# Table of surface energy, minimum direct gap and ionisation energy for films that contain calcium

Calculations with LDA in SIESTA give the surface energy, minimum direct gap and ionisation energy for each of the 9 films that contain calcium in the table.

```
crystal          crystal structure    film  surface energy (J/m²)  minimum direct gap (eV)  ionisation energy (eV)
CaSO4(001)                    Cmcm  14.0 Å                   0.57                    6.539                   7.195
CaZn2Sb2(11-20)              P-3m1   6.6 Å                   0.74                    0.871                   4.009
CaH2(110)                 fluorite   5.7 Å                   0.78                    1.087                   2.981
CaTe(110)                rock salt  11.1 Å                   0.85                    1.234                   4.061
Ca4SbPO(100)                  I4mm   4.5 Å                   0.90                    1.664                   2.304
CaSiGe(11-20)                  R3m   9.7 Å                   1.10                    0.324                   3.249
CaBe2As2(11-20)              P-3m1   5.7 Å                   1.11                    1.089                   4.297
CaMgS2(10-10)                 R-3m   5.6 Å                   1.14                    2.113                   4.528
Ca2SnO4(010)                  Pbam   9.7 Å                   1.58                    2.718                   5.360
```

Comparing the ionisation energy with the surface energy, no clear pattern appears in these data.